## Selected crystals of three elements and their calculated band gap, volume per atom and density

For 14 crystals of three elements, the band gap, volume per atom and density given here were obtained from calculations with r2SCAN+D3(BJ), performed in VASP.

| crystal | band gap (eV) | volume per atom (Å³) | density (g/cm³) |
|---|---|---|---|
| Pt2TeSe3 (P2/m) | 0.00 | 21.83 | 9.57 |
| Si4GeSn3 (P3m1) | 0.00 | 25.52 | 4.40 |
| VWS4 (Cm) | 0.00 | 17.37 | 5.78 |
| PtTeS (R3m) | 0.00 | 21.66 | 9.07 |
| NbMo3S8 (Imm2) | 0.00 | 18.15 | 4.86 |
| TiNbS4 (P-6m2) | 0.00 | 19.31 | 3.86 |
| TaWS4 (P-6m2) | 0.00 | 18.68 | 7.30 |
| Bi3SbTe6 (Pm) | 0.59 | 34.48 | 7.29 |
| Mo2TeSe3 (P3m1) | 0.74 | 21.60 | 7.13 |
| Ga8Te3Se5 (P3m1) | 0.85 | 26.64 | 5.20 |
| Ga3Te2Se (C2/m) | 1.25 | 28.86 | 5.21 |
| BaPbO2 (Pmc2_1) | 1.96 | 19.66 | 7.95 |
| MgCdS2 (P3m1) | 2.53 | 23.65 | 3.53 |
| NaTlF2 (R-3m) | 2.76 | 15.96 | 6.90 |

The values of the volume per atom span the interval between 15.96 Å³, found for NaTlF2, and 34.48 Å³, found for Bi3SbTe6. In the present set, the band gap offers no clear indication of the volume per atom. Among the crystals in the table, 6 contain tellurium. Their mean volume per atom is 25.84 Å³, compared with 19.79 Å³ for the remainder.